# Properties of films with (11-20) faces: density of states near the Fermi level and work function

This table collects calculated density of states near the Fermi level and work function for 13 films with (11-20) faces. All values come from LDA calculations carried out in VASP 6.6.1. Before these calculations, the structures were relaxed with PBE.

```
crystal	crystal structure	film	DOS within 0.2 eV of the Fermi level (states/eV per atom)	work function (eV)
Ti2O(11-20)	CdI2 type	7.4 Å	0.939	3.418
HfWN2(11-20)	P-6m2	3.7 Å	0.595	3.487
Nb2C(11-20)	CdI2 type	12.5 Å	0.573	3.688
ZrTiN2(11-20)	P-6m2	6.2 Å	0.568	3.745
TaNbC(11-20)	P3m1	6.3 Å	0.951	3.789
TiMoC(11-20)	P3m1	6.0 Å	0.917	3.826
TaCu(11-20)	R-3m	9.8 Å	0.795	4.075
Cr2W3N5(11-20)	–	7 Å, Cr at the surface	0.566	4.376
Mg2Sn2As3(11-20)	R3m	10.1 Å	0.160	4.453
InCuAuSb(11-20)	P3m1	8.6 Å	0.546	4.775
WN(11-20)	WC type	8.6 Å	0.560	4.801
Al3NiPt(11-20)	P3m1	8.3 Å	0.347	4.904
Pd2TeSe(11-20)	P-6m2	8.1 Å	0.570	5.196
```

In this table the highest density of states near the Fermi level belongs to TaNbC(11-20) (0.951 states/eV per atom) and the lowest to Mg2Sn2As3(11-20) (0.160 states/eV per atom). Crystals with a higher density of states near the Fermi level tend to have a smaller work function, although the relation is not strict. Compared with Mg2Sn2As3(11-20), Pd2TeSe(11-20) has the higher density of states near the Fermi level (0.570 states/eV per atom against 0.160 states/eV per atom) and yet the larger work function (5.196 eV against 4.453 eV). TaNbC(11-20) and HfWN2(11-20) also depart from the tendency: TaNbC(11-20) has the higher density of states near the Fermi level (0.951 states/eV per atom against 0.595 states/eV per atom), yet its work function of 3.789 eV is larger than the 3.487 eV of HfWN2(11-20). Among the entries, 3 crystals contain carbon. Their mean density of states near the Fermi level is 0.814 states/eV per atom, while that of the others is 0.565 states/eV per atom. Close agreement in density of states near the Fermi level between ZrTiN2(11-20) and Pd2TeSe(11-20) (0.568 states/eV per atom against 0.570 states/eV per atom) is not matched in work function, where the values are 3.745 eV and 5.196 eV.